### Density of states near the Fermi level and mean nearest-neighbour distance in crystals that contain copper from calculations

Here, 12 crystals that contain copper are listed with their density of states near the Fermi level and mean nearest-neighbour distance. Each value was computed with N12 in VASP.

```
crystal,structure,DOS within 0.2 eV of the Fermi level (states/eV per atom),mean nearest-neighbour distance (Å)
Cu3Pd,I4/mmm,0.306,2.59
BeCu3S4,P-43m,0.558,2.12
InCuPd2,I4/mmm,0.246,2.73
CdCu2PbTe4,I-42m,0.229,2.65
Al4CuIr5,P4/mmm,0.246,2.55
NiCuPdSb,Pmmm,0.672,2.65
BeCu3O4,P-43m,0.692,1.75
InNiCuPd,Pmmm,0.304,2.65
BaCu3O4,Cmmm,0.323,2.03
NiCuPdSn,Pmmm,0.444,2.65
Ti5Al4Cu,P4/mmm,0.865,2.76
Cu2HgSbS4,I-42m,0.417,2.36
```

The highest density of states near the Fermi level in the table belongs to Ti5Al4Cu (0.865 states/eV per atom). The lowest density of states near the Fermi level belongs to CdCu2PbTe4 (0.229 states/eV per atom). The mean nearest-neighbour distance does not show a clear connection to the density of states near the Fermi level here. The mean nearest-neighbour distance of InCuPd2 (2.73 Å) is almost equal to that of Ti5Al4Cu (2.76 Å). Yet the density of states near the Fermi level differs clearly, with 0.246 states/eV per atom for InCuPd2 and 0.865 states/eV per atom for Ti5Al4Cu.